Here 13 crystals of four elements are listed with density and effective electron mass. These values were calculated in VASP 6.6.1 with r2SCAN. Unlike the other columns, the mean atomic mass follows directly from the formula.

| crystal | density (g/cm³) | electron mass (mₑ) | mean atomic mass (u) |
|---|---|---|---|
| Cu2HgSiTe4 (Ama2) | 6.4 | 0.065 | 108.3 |
| Zn3HgTe3Se (Cm) | 6.2 | 0.084 | 107.3 |
| Cd5Te3SeS (Pm) | 5.5 | 0.098 | 105.6 |
| Ga2AgAuS4 (I-4) | 5.6 | 0.134 | 71.6 |
| Al3Ga3In2N8 (Pm) | 5.5 | 0.211 | 39.5 |
| CaYCu3S4 (P-43m) | 3.7 | 0.281 | 49.8 |
| Sc2AlInN4 (P-4m2) | 4.4 | 0.322 | 36.0 |
| LuAl2InO6 (R3) | 7.2 | 0.387 | 44.0 |
| BaSrSnO4 (Cmc2_1) | 6.1 | 0.387 | 58.2 |
| Zn2SnTe2Se (Cm) | 5.4 | 0.450 | 97.3 |
| Ba3BPO7 (P6_3mc) | 4.8 | 0.665 | 47.1 |
| La2ScAlO6 (I4/m) | 6.2 | 0.674 | 44.6 |
| Cs2Pd2PtSe4 (Fmmm) | 6.1 | 1.134 | 110.0 |

In this table the mean atomic mass and the effective electron mass show no clear relation. At 1.134 mₑ, Cs2Pd2PtSe4 has the largest effective electron mass in the table. At the other end stands Cu2HgSiTe4, with 0.065 mₑ.